**Crystals of four elements: volume per atom and effective electron mass**

Using VASP 6.6.1 with PBE, we calculated the volume per atom and effective electron mass of 8 crystals of four elements. The results are tabulated here.

| crystal | volume per atom (Å³) | electron mass (mₑ) |
|---|---|---|
| ZnPb3Se3S (R3m) | 32.63 | 0.3 |
| NaYZnN2 (I4mm) | 15.50 | 0.7 |
| BaCaTi2O6 (I4mm) | 13.28 | 0.7 |
| LaYSc2O6 (Pm) | 13.86 | 1.1 |
| SiGe4SnN8 (P1) | 11.89 | 0.2 |
| CaZnPI (R3m) | 29.09 | 0.5 |
| Zr2As3S12N (Pm) | 26.58 | 0.6 |
| Mg2SiGeN4 (Pc) | 11.43 | 0.3 |

Across the set, volume per atom spans 11.43 Å³ (Mg2SiGeN4) to 32.63 Å³ (ZnPb3Se3S). The tabulated values show no consistent link between volume per atom and effective electron mass. On average, volume per atom is 25.74 Å³ for the 3 crystals that contain zinc and 15.41 Å³ for the rest.